Calculated band gaps of crystals that contain oxygen

This section reports the band gaps of 12 crystals that contain oxygen. The values were computed at the LDA (VWN) level using FLEUR. The geometries used here come from an earlier relaxation with PBEsol. The column of mean atomic masses is derived from the formula, not from the calculations.

```
crystal             mean atomic mass (u)  band gap (eV)
ZrHfO4 (P4/mmm)                     55.6           3.23
Ba2NaBrO6 (Fm-3m)                   47.4           0.72
ReWO6 (P4/mmm)                      58.3           0.00
BaSrHf2O6 (Fm-3m)                   67.8           3.58
Na2TiMoO6 (R3)                      28.6           1.95
GdBi2ClO4 (P4/mmm)                  84.3           0.74
CrIn6O12 (R-3)                      49.1           0.90
GeSnO4 (I4_1/a)                     42.6           1.16
Mg2ZnCdO4 (P-4m2)                   36.3           1.32
NaAgO (P4/mmm)                      49.0           0.00
HfO2 (P2_1/c)                       70.2           3.91
GdLuO3 (P3m1)                       76.0           3.07
```

No clear trend connects the mean atomic mass with the band gap here.